Calculated distance to the site's neighbours and change in volume per atom for point defects in crystals that contain tellurium

We used the unnamed code with PBEsol to calculate the distance to the site's neighbours and change in volume per atom of 7 point defects in crystals that contain tellurium, and the table summarizes what came out.

```
crystal	crystal structure	defect	mean distance to neighbours (Å)	change in volume (%)
ZnTe	zinc blende	As-doped, cell of 54 atoms	2.809	1.29
Cu2HgSnTe4	I-42m	Sb-doped, cell of 32 atoms	2.860	0.34
HgTe	zinc blende	P-doped, cell of 32 atoms	2.727	0.12
Nb3Te	Pm-3n	I-doped, cell of 32 atoms	2.928	0.05
PdTe	NiAs type	Br-doped, cell of 48 atoms	2.832	-0.14
PbTe	rock salt	Er-doped, cell of 32 atoms	3.156	-0.36
Pb2TeSe	C2/m	In-doped, cell of 36 atoms	3.076	-0.81
```

The change in volume per atom is largest for As-doped ZnTe (1.29 %) and smallest for In-doped Pb2TeSe (-0.81 %). The change in volume per atom and the distance to the site's neighbours broadly move in opposite directions: a larger change in volume per atom usually comes with a smaller distance to the site's neighbours. As-doped ZnTe and P-doped HgTe run against this tendency. Although the change in volume per atom of As-doped ZnTe is larger, 1.29 % as against 0.12 %, its distance to the site's neighbours (2.809 Å) is larger than that of P-doped HgTe (2.727 Å).